Calculated mean nearest-neighbour distance and minimum direct gap for crystals that contain silicon

The table lists the mean nearest-neighbour distance and minimum direct gap of 11 crystals that contain silicon, calculated with PBEsol+D3 in SIESTA. The mean atomic mass follows from the formula alone and was not calculated.

```
crystal         structure  mean atomic mass (u)  mean nearest-neighbour distance (Å)  minimum direct gap (eV)
Si2GeO6              C222                    25                                1.639                      4.5
BaGaSiH              P3m1                    59                                2.126                      0.8
Si2PbC3              P3m1                    50                                1.933                      1.5
Si3N4               I-43d                    20                                1.748                      4.0
Si2N2O             Cmc2_1                    20                                1.677                      5.3
SiGeO4               Cmmm                    27                                1.809                      2.7
CdSiAs2             I-42d                    73                                2.430                      0.8
SrGaSiH              P3m1                    47                                2.098                      1.1
Na2SiO3            Cmc2_1                    20                                1.845                      4.4
CaSi2O5              C2/c                    22                                1.738                      5.2
CaSiO3   cubic perovskite                    23                                1.933                      4.9
```

Mean minimum direct gap: 4.5 eV for the 6 crystals that contain oxygen, 1.6 eV for the others. Where the mean atomic mass is higher, the minimum direct gap is usually smaller. Compare CaSiO3 and Si3N4: the mean atomic mass of CaSiO3 is higher (23 u against 20 u), but its minimum direct gap is larger (4.9 eV against 4.0 eV).